Below you will find 10 crystals that contain yttrium, together with their band gaps. These numbers were calculated using VASP and LAK. Note for beginners: the structures were not relaxed with the same method. That step was done beforehand with PBE. Bear in mind that the mean atomic mass needs no calculation of this kind, since it comes straight from the formula.

\begin{tabular}{lrrr}
\hline
crystal & structure & band gap (eV) & mean atomic mass (u) \\
\hline
La4Y2O9 & C2/m & 4.385 & 58.5 \\
Y4AlInN6 & Pmmn & 1.581 & 48.5 \\
Y3GaN4 & P3m1 & 1.265 & 49.1 \\
Y3Sc4InN8 & Pm & 1.095 & 42.1 \\
Y2Sc4GaN7 & R3m & 0.811 & 37.5 \\
LiYTeO & P3m1 & 0.574 & 59.9 \\
YSc2N3 & P-3m1 & 0.562 & 36.8 \\
YGaN2 & P4/mmm & 0.000 & 46.7 \\
YAg2P2 & I4/mmm & 0.000 & 73.3 \\
Y4GaPd4Bi & P4/m & 0.000 & 106.0 \\
\hline
\end{tabular}

For these crystals, the band gap and the mean atomic mass do not appear to be related in any clear way.